For this exercise I calculated the band gaps of 11 crystals of three elements with SCAN, running GPAW 26.7.0, and collected the results in the table below. All calculations start from structures relaxed with another method, PBE. The mean atomic mass column is taken from the formula, not from the calculations.

```
crystal	band gap (eV)	mean atomic mass (u)
GeC2O6 (C2)	4.7	21.41
TiGeO4 (Cmmm)	1.6	30.75
KNbO3 (Amm2)	2.7	36.00
Si5Ge2C (Pm)	0.0	37.21
GaInN2 (P3m1)	0.5	53.14
Al4Sb3P (P-43m)	1.1	63.02
Nb4AsP3 (Cm)	0.0	67.43
NaNbSe2 (P6_3/mmc)	0.7	68.46
Ge3SnTe4 (Cmmm)	0.0	105.88
PtIrMo6 (Pm-3)	0.0	120.38
AuSbTe2 (R3m)	0.0	143.48
```

As a rule, where the mean atomic mass is higher, the band gap is smaller. Compare NaNbSe2 with Si5Ge2C: with mean atomic mass values of 68.46 u and 37.21 u, the mean atomic mass of NaNbSe2 is higher. Its band gap, however, is larger, at 0.7 eV against 0.0 eV. Averaged over the 3 crystals that contain oxygen, the band gap is 3.0 eV, against 0.3 eV for the rest.